## Calculated band gaps for crystals of space group Pnma

This table holds calculated band gaps for 8 crystals of space group Pnma. The method was r2SCAN, and the program was VASP. The crystal structures were relaxed beforehand with LDA. Mean atomic masses come from the formulas, not from the calculations.

| crystal | band gap (eV) | mean atomic mass (u) |
|---|---|---|
| BiSeCl | 1.94 | 107.80 |
| BiSeBr | 1.83 | 122.62 |
| BiSeI | 1.81 | 138.28 |
| Bi2Se3 | 1.14 | 130.97 |
| TiNiGe | 0.00 | 59.73 |
| CuAsS | 0.00 | 56.84 |
| Ni3C | 0.00 | 47.02 |
| MnCoSi | 0.00 | 47.32 |

In the series BiSeCl 1.94 eV, BiSeBr 1.83 eV, BiSeI 1.81 eV, one element moves down its group and the band gap falls each time. Where the band gap is larger, the mean atomic mass is mostly higher too. BiSeCl and BiSeI go against this tendency. The band gap of BiSeCl is 1.94 eV and that of BiSeI is 1.81 eV, but the mean atomic mass of BiSeCl, 107.80 u, is lower than that of BiSeI, 138.28 u. For the 4 crystals that contain selenium, the band gap averages 1.68 eV. The remaining crystals average 0.00 eV.